## Calculated ionisation energy, band gap and electron affinity of films that contain magnesium

Listed here are 7 films that contain magnesium with their ionisation energy, band gap and electron affinity. The values come from calculations with WC, run in SIESTA 5.4.2. The geometries used here come from an earlier relaxation with r2SCAN.

```
crystal          crystal structure    film  ionisation energy (eV)  band gap (eV)  electron affinity (eV)
Mg2SnS3(10-10)               P-3m1  16.4 Å                     3.9          1.034                   2.913
Mg4ZnO5(100)                  C2/m  17.2 Å                     4.1          0.313                   3.764
MgZnO2(010)                 Pmc2_1  16.8 Å                     5.0          1.781                   3.234
MgHgTe2(11-20)                 R3m   6.9 Å                     5.3          1.556                   3.731
MgZn4Te5(11-20)                R3m   8.7 Å                     5.4          2.129                   3.248
MgTi2O5(001)                  Cmcm  10.0 Å                     5.9          2.217                   3.710
MgCd2S3(100)                Pmn2_1   6.1 Å                     6.0          2.372                   3.643
```

The ionisation energy and the band gap mostly rise together in this table. Mg4ZnO5(100) runs against this tendency: its ionisation energy of 4.1 eV is higher than that of Mg2SnS3(10-10) (3.9 eV), yet its band gap, 0.313 eV, is smaller than the 1.034 eV of Mg2SnS3(10-10). Of the crystals listed, MgCd2S3(100) has the largest band gap, 2.372 eV, and Mg4ZnO5(100) the smallest, 0.313 eV.